For 11 crystals that contain silicon, the band gap and formation energy were calculated with BLYP in SIESTA. The results are listed in the table below.

```
crystal,band gap (eV),formation energy (eV/atom)
NiSi (P2_13),0.00,-0.13
NiSi (NiAs type),0.00,-0.25
ZnSiN2 (Pna2_1),3.32,-0.91
MgSiN2 (R3m),1.32,-0.99
MgZnSi2N4 (Pc),3.39,-1.13
Mg3ZnSi4N8 (P1),3.62,-1.23
MgSiN2 (Pna2_1),4.01,-1.34
HfSi3PbO9 (P-6c2),3.54,-2.79
TiSiO4 (F-43m),3.93,-2.99
CsRbSiF6 (F-43m),6.96,-3.25
Hf3SiO8 (Cmmm),2.61,-3.30
```

NiSi (P2_13) has the highest formation energy in the table (-0.13 eV/atom). The lowest formation energy is found for Hf3SiO8 (-3.30 eV/atom). With some exceptions, the crystals with higher formation energies are those with smaller band gaps. Mg3ZnSi4N8 and Hf3SiO8 run against this tendency. Although the formation energy of Mg3ZnSi4N8 is higher, -1.23 eV/atom as against -3.30 eV/atom, its band gap (3.62 eV) is larger than that of Hf3SiO8 (2.61 eV). CsRbSiF6 and Hf3SiO8 have nearly the same formation energy (-3.25 eV/atom and -3.30 eV/atom) but clearly different band gaps (6.96 eV and 2.61 eV).